# Results for point defects in crystals that contain phosphorus: maximum gap near the Fermi level and defect formation energy

We calculated maximum gap near the Fermi level and defect formation energy for 8 point defects in crystals that contain phosphorus. The runs used PBE in Quantum ESPRESSO 7.5. Results are in the table.

| crystal | crystal structure | defect | max. gap near the Fermi level (eV) | defect formation energy (eV) |
|---|---|---|---|---|
| Al2GaP3 | Cm | Ga-on-Al antisite (site 3 of 4), cell of 24 atoms | 1.60 | 0.43 |
| CuP2 | P2_1/c | P vacancy (5-fold site), cell of 23 atoms | 0.41 | 2.06 |
| Ga4As3P | I-42m | P vacancy, cell of 31 atoms | 0.47 | 3.06 |
| B2PN | P3m1 | P-on-N antisite, cell of 36 atoms | 0.44 | 0.10 |
| In4As3P | P-43m | P vacancy, cell of 31 atoms | 0.47 | 2.51 |
| GaAlP2 | R3m | P-on-Al antisite, cell of 28 atoms | 1.01 | 3.08 |
| Al4GaP5 | R3m | P-on-Al antisite (site 2 of 4), cell of 30 atoms | 0.75 | 3.04 |
| LiPSe2 | Cc | Se vacancy (2-fold site), +2.4% biaxial strain in the (100) plane, cell of 31 atoms | 0.95 | 0.99 |

The maximum gap near the Fermi level of the Ga-on-Al antisite in Al2GaP3 is the largest in the set (1.60 eV). The maximum gap near the Fermi level of the P vacancy in CuP2 is the smallest (0.41 eV). Knowing the defect formation energy of a crystal in this table does not help predict its maximum gap near the Fermi level. A similar defect formation energy does not mean a similar maximum gap near the Fermi level. The P vacancy in Ga4As3P and the P-on-Al antisite in GaAlP2 show 3.06 eV and 3.08 eV, but 0.47 eV and 1.01 eV. Grouped by whether they contain aluminium: mean maximum gap near the Fermi level is 1.12 eV for the 3 that do and 0.55 eV for those that do not. Each defect is neutral. Its energy counts atoms as exchanged with the pure elements.